Calculated values of minimum direct gap, formation energy and mean nearest-neighbour distance are given for 13 crystals that contain arsenic. All calculations were carried out in Quantum ESPRESSO at the AM05 level.

```
crystal         structure  minimum direct gap (eV)  formation energy (eV/atom)  mean nearest-neighbour distance (Å)
CaAs2C               R-3m                     0.61                       0.301                                2.087
In3AsP2             I-4m2                     0.21                      −0.208                                2.570
Ga4SbAsP2           P-42m                     0.29                      −0.272                                2.431
Al4SbAs3             P3m1                     0.58                      −0.288                                2.490
AlGaIn2AsP3          Amm2                     0.70                      −0.298                                2.436
Al4As3P              P3m1                     1.70                      −0.419                                2.426
Al4As3P               R3m                     1.98                      −0.423                                2.426
LiZnAs       half-Heusler                     0.68                      −0.472                                2.547
Ca3SbAs             Pm-3m                     0.40                      −0.882                                2.942
ZrCoAs       half-Heusler                     1.98                      −0.899                                2.495
BaLiAs              P-6m2                     0.56                      −0.920                                2.884
BaCaLi2As2          P-3m1                     0.85                      −0.993                                2.817
Ca2AsI               P3m1                     2.12                      −1.366                                2.960
```

When the crystals are compared in pairs, the one with the higher formation energy usually has the smaller mean nearest-neighbour distance. Compare In3AsP2 and Al4As3P (R3m): the formation energy is higher for In3AsP2 (−0.208 eV/atom against −0.423 eV/atom), whereas the mean nearest-neighbour distance of In3AsP2 is larger (2.570 Å against 2.426 Å). This does not follow the tendency. Of the crystals listed, Ca2AsI has the largest mean nearest-neighbour distance, 2.960 Å, and CaAs2C has the smallest mean nearest-neighbour distance, 2.087 Å. It cannot be concluded from these calculations that all of the crystals can be prepared, and some of them exist only on paper.